### Results for crystals that contain nitrogen: minimum direct gaps

The following table holds minimum direct gaps of 13 crystals that contain nitrogen, as computed with LDA in GPAW 26.7.0. The structures come from an earlier relaxation with PBE+D3(BJ), a different method from the one used here. The mean atomic mass is not a calculated result. It follows directly from the formula.

| crystal | minimum direct gap (eV) | mean atomic mass (u) |
|---|---|---|
| InB7N8 (Cmm2) | 2.631 | 19 |
| AlB3N4 (Imm2) | 2.670 | 14 |
| Zr2BrN2Cl (Pmm2) | 1.752 | 54 |
| Al2GaBN4 (Pmm2) | 2.628 | 24 |
| CaScH2N (P-6m2) | 0.480 | 20 |
| LiH2N (Pccn) | 3.051 | 6 |
| AlB7N8 (Cmm2) | 3.833 | 13 |
| VInN2Cl2 (Cm) | 1.344 | 44 |
| AlB7N8 (P-6m2) | 2.625 | 13 |
| GaB5P2N4 (Cm) | 1.349 | 20 |
| LiSbNF (R3m) | 2.133 | 40 |
| InB3P2N2 (Imm2) | 0.814 | 30 |
| GaB3P2N2 (Imm2) | 1.777 | 24 |

The minimum direct gap is largest for AlB7N8 (Cmm2) (3.833 eV) and smallest for CaScH2N (0.480 eV). We see a general tendency for a higher mean atomic mass to go with a smaller minimum direct gap. LiSbNF and CaScH2N do not fit the tendency. With the higher mean atomic mass (40 u against 20 u), LiSbNF still has the larger minimum direct gap (2.133 eV against 0.480 eV). One more counterexample comes from Zr2BrN2Cl and InB3P2N2. For mean atomic mass, we get 54 u for Zr2BrN2Cl and 30 u for InB3P2N2. For minimum direct gap, we get 1.752 eV for Zr2BrN2Cl and 0.814 eV for InB3P2N2. So Zr2BrN2Cl has the higher mean atomic mass but the larger minimum direct gap.